Calculations with PBE+D3(BJ), run in CP2K, supplied the formation energy and Young's modulus of the 11 crystals of space group R-3m collected in the table below.

| crystal | formation energy (eV/atom) | Young's modulus (GPa) |
|---|---|---|
| LiSbO2 | −1.26 | 75 |
| CsBiO2 | −1.26 | 92 |
| RbKSn2O3 | −1.43 | 47 |
| BaHgO2 | −1.65 | 31 |
| AgAsS2 | −0.18 | 78 |
| MgAl2As2 | −0.31 | 95 |
| Sb2Te3 | −0.13 | 65 |
| KBiO2 | −1.37 | 101 |
| RbBiO2 | −1.32 | 97 |
| MgTl2As2 | −0.04 | 29 |
| LiAsO2 | −1.26 | 144 |

No consistent relation between the Young's modulus and the formation energy emerges from these values.